## Crystals of space group P4/mmm that contain phosphorus and their calculated net spin moment per atom and lattice parameter a

For 7 crystals of space group P4/mmm that contain phosphorus, the net spin moment per atom and lattice parameter a given here were obtained from PBE calculations carried out with VASP. The column of mean atomic masses is taken from the formulas and does not come from the calculations.

| crystal | net moment per atom (μB) | a (Å) | mean atomic mass (u) |
|---|---|---|---|
| NiSnPF | 0.19 | 3.935 | 56.84 |
| SrCo2AsP | 0.17 | 3.852 | 62.28 |
| Mg2Ni8P | 0.13 | 3.635 | 49.92 |
| Ba3NiP2O | 0.11 | 4.479 | 78.38 |
| RbCaCo4P4 | 0.05 | 3.704 | 48.52 |
| FeNiP4 | 0.00 | 3.862 | 39.74 |
| MgVPCl | 0.00 | 3.723 | 35.42 |

The net spin moment per atom and the mean atomic mass tend to rise together: where the net spin moment per atom is larger, the mean atomic mass is mostly higher too. The tendency does not hold for every pair. NiSnPF has the larger net spin moment per atom (0.19 μB against 0.11 μB for Ba3NiP2O), yet its mean atomic mass of 56.84 u is lower than that of Ba3NiP2O, at 78.38 u.